The table brings together 8 crystals with the zinc-blende structure and their maximum zone-centre phonon frequency without LO shift and transverse speed of sound, every figure the result of a calculation with PBE, run in the unnamed code.

```
crystal	max. phonon at Γ, no LO shift (cm⁻¹)	transverse speed of sound (km/s)
InSb	163.8	1.88
SiC	774.6	7.66
InP	284.1	2.61
CdTe	130.2	1.56
GaSb	209.0	2.33
InAs	198.6	2.15
ZnO	356.7	2.73
AlSb	303.6	2.66
```

SiC has the highest maximum zone-centre phonon frequency without LO shift in the table, 774.6 cm⁻¹, and CdTe the lowest maximum zone-centre phonon frequency without LO shift, 130.2 cm⁻¹. Every crystal holds the same place in the ranking by transverse speed of sound as in the ranking by maximum zone-centre phonon frequency without LO shift. Where only one element changes, going down a group of the periodic table, the maximum zone-centre phonon frequency without LO shift drops each time (InP 284.1 cm⁻¹, InAs 198.6 cm⁻¹, InSb 163.8 cm⁻¹).